Calculated density of states near the Fermi level and work function for films with (100) faces

Collected here are 12 films with (100) faces together with their density of states near the Fermi level and work function, as calculated in the unnamed code with HSE06. Before these calculations, the structures were relaxed with r2SCAN, which is not the method used for the values themselves.

| crystal | crystal structure | film | DOS within 0.2 eV of the Fermi level (states/eV per atom) | work function (eV) |
|---|---|---|---|---|
| Hf2TiN3(100) | P2_1/m | 5.4 Å | 0.2 | 3.85 |
| Ca2CuCl2O2(100) | I4/mmm | 7.6 Å | 0.2 | 5.33 |
| RuB2(100) | Pmmn | 5.7 Å | 0.2 | 5.16 |
| ThOsSi3(100) | I4mm | 6.3 Å | 0.2 | 4.16 |
| ThAu2Si2(100) | I4/mmm | 4.3 Å | 0.3 | 4.12 |
| Al4CoNiRu2(100) | I4/mmm | 10.4 Å | 0.4 | 4.80 |
| ThPt2B2C(100) | I4/mmm | 5.7 Å | 0.4 | 4.34 |
| BaPtSi3(100) | I4mm | 6.6 Å | 0.4 | 3.68 |
| YPd2Ge2(100) | I4/mmm | 6.3 Å | 0.6 | 4.23 |
| Nb8Sn(100) | I4/mmm | 9.8 Å | 0.8 | 3.81 |
| Ni2PtRu3(100) | Pmma | 5.6 Å | 0.9 | 4.81 |
| Ta6Nb(100) | C2/m | 15.4 Å | 1.0 | 4.12 |

Sorting the crystals by density of states near the Fermi level leaves their work function without any recognisable pattern. Among the crystals, 3 contain ruthenium. Their work function averages 4.92 eV, while that of the others averages 4.18 eV. Among these crystals, BaPtSi3(100) has the smallest work function, 3.68 eV, and Ca2CuCl2O2(100) the largest, 5.33 eV.